For 9 crystals of space group P4/mmm that contain aluminium, the formation energy, elastic constant C33 and Grüneisen parameter given below were calculated with PBEsol, using VASP 6.6.1.

\begin{tabular}{lrrr}
\hline
crystal & formation energy (eV/atom) & C33 (GPa) & Grüneisen parameter at 300 K \\
\hline
Al2Ir & -0.6416 & 407 & 1.3 \\
TiAl & -0.4134 & 177 & 1.4 \\
Al2CoRu & -0.6210 & 343 & 1.7 \\
GaAlN2 & -0.7680 & 398 & 2.0 \\
Al3Cu2Ru & -0.4209 & 228 & 2.0 \\
Al3Cu & -0.1005 & 184 & 2.0 \\
NbAlIr2 & -0.8071 & 404 & 2.1 \\
AlCuIr2 & -0.3605 & 355 & 2.1 \\
Al3Ag & -0.0326 & 167 & 2.2 \\
\hline
\end{tabular}

- The elastic constant C33 ranges from 167 GPa for Al3Ag to 407 GPa for Al2Ir.
- A higher elastic constant C33 tends to accompany a lower formation energy, though not in every case.
- Contrary to this tendency, the formation energy of AlCuIr2 (-0.3605 eV/atom) is higher than that of Al3Cu2Ru (-0.4209 eV/atom), even though the elastic constant C33 of AlCuIr2 (355 GPa) is higher than that of Al3Cu2Ru (228 GPa).